**Computed transverse speed of sound, minimum optical phonon frequency, elastic constant C44 and mean nearest-neighbour distance for a set of crystals of three elements**

The data set covers 8 crystals of three elements. For each of them the transverse speed of sound, minimum optical phonon frequency, elastic constant C44 and mean nearest-neighbour distance were calculated in GPAW with PBEsol, and the results are listed in the table.

| crystal | structure | transverse speed of sound (km/s) | min. optical phonon at Γ (cm⁻¹) | C44 (GPa) | mean nearest-neighbour distance (Å) |
|---|---|---|---|---|---|
| TiTaN2 | P-3m1 | 4.539 | 195.1 | 216.6 | 2.16 |
| VIrSi | half-Heusler | 2.898 | 255.4 | 103.3 | 2.47 |
| ZrIrSi3 | I4mm | 2.143 | 84.3 | 31.3 | 2.43 |
| Mn2ZnAl | P4/mmm | 3.412 | 176.6 | 127.5 | 2.59 |
| HfSiC2 | P6_3mc | 2.753 | 45.3 | 29.2 | 1.95 |
| GaIn2Sb3 | I-4m2 | 2.018 | 37.5 | 30.0 | 2.74 |
| Zn2TeS | P-4m2 | 2.328 | 67.2 | 36.6 | 2.42 |
| TaMoC2 | P-6 | 3.417 | 99.5 | 121.4 | 2.10 |

A higher elastic constant C44 mostly goes together with a higher transverse speed of sound in this set, with some exceptions. One departure from this trend is ZrIrSi3: its elastic constant C44 of 31.3 GPa is higher than that of HfSiC2 (29.2 GPa), yet its transverse speed of sound, 2.143 km/s, is lower than the 2.753 km/s of HfSiC2.